Computed mean nearest-neighbour distance, effective hole mass, minimum direct gap and effective electron mass of selected sheets that contain bismuth

Calculations with PBEsol in the unnamed plane-wave code provided the mean nearest-neighbour distance, effective hole mass, minimum direct gap and effective electron mass of the 6 sheets that contain bismuth in the table.

```json
[
  {"crystal": "Sn2BiPCl2", "mean nearest-neighbour distance (Å)": 2.447, "hole mass (mₑ)": 0.1, "minimum direct gap (eV)": 0.38, "electron mass (mₑ)": 0.089},
  {"crystal": "Pb3BiSb5Te12", "mean nearest-neighbour distance (Å)": 3.064, "hole mass (mₑ)": 0.3, "minimum direct gap (eV)": 1.02, "electron mass (mₑ)": 0.093},
  {"crystal": "Bi5SbSe9", "mean nearest-neighbour distance (Å)": 2.860, "hole mass (mₑ)": 0.7, "minimum direct gap (eV)": 0.93, "electron mass (mₑ)": 0.107},
  {"crystal": "Sc2Bi2Te5Se", "mean nearest-neighbour distance (Å)": 2.908, "hole mass (mₑ)": 0.3, "minimum direct gap (eV)": 1.07, "electron mass (mₑ)": 0.169},
  {"crystal": "ScBiSb2Se6", "mean nearest-neighbour distance (Å)": 2.730, "hole mass (mₑ)": 0.9, "minimum direct gap (eV)": 1.37, "electron mass (mₑ)": 0.193},
  {"crystal": "ScBiSb2S6", "mean nearest-neighbour distance (Å)": 2.593, "hole mass (mₑ)": 0.8, "minimum direct gap (eV)": 1.52, "electron mass (mₑ)": 0.253}
]
```

ScBiSb2S6 has the largest effective electron mass of all entries, 0.253 mₑ, while Sn2BiPCl2 has the smallest effective electron mass, 0.089 mₑ. Crystals with a larger minimum direct gap tend to have a larger effective electron mass, although not without exception. An exception is Pb3BiSb5Te12: its minimum direct gap is larger than that of Bi5SbSe9 (1.02 eV against 0.93 eV), yet its effective electron mass is smaller (0.093 mₑ against 0.107 mₑ). A mean effective electron mass of 0.205 mₑ is found for the 3 crystals that contain scandium, and one of 0.096 mₑ for the rest.